For 6 antimony-doped crystals, the maximum atomic spin moment and maximum gap near the Fermi level were calculated with r2SCAN+D3(BJ) using GPAW, and the table gives the results.

| crystal | crystal structure | defect | max. spin moment of an atom (μB) | max. gap near the Fermi level (eV) |
|---|---|---|---|---|
| GaIn3TeSe3 | P3m1 | Sb-doped, cell of 32 atoms | 0.16 | 0.21 |
| Al2TeSe | P6_3mc | Sb-doped, cell of 32 atoms | 0.16 | 0.74 |
| W2SeS3 | P3m1 | Sb-doped, cell of 36 atoms | 0.12 | 0.76 |
| WMoSe4 | P-6m2 | Sb-doped, cell of 24 atoms | 0.22 | 0.91 |
| SiS2 | Ibam | Sb-doped, cell of 36 atoms | 0.19 | 1.84 |
| SiO2 | I4/mcm | Sb-doped, cell of 24 atoms | 0.25 | 2.90 |

In most pairs, the crystal with the larger maximum atomic spin moment also has the larger maximum gap near the Fermi level. The tendency fails for Sb-doped GaIn3TeSe3 and Sb-doped W2SeS3. Although Sb-doped GaIn3TeSe3 has the larger maximum atomic spin moment, 0.16 μB against 0.12 μB, its maximum gap near the Fermi level of 0.21 eV is smaller than the 0.76 eV of Sb-doped W2SeS3. Sb-doped SiO2 has the largest maximum gap near the Fermi level, 2.90 eV, while Sb-doped GaIn3TeSe3 has the smallest, 0.21 eV.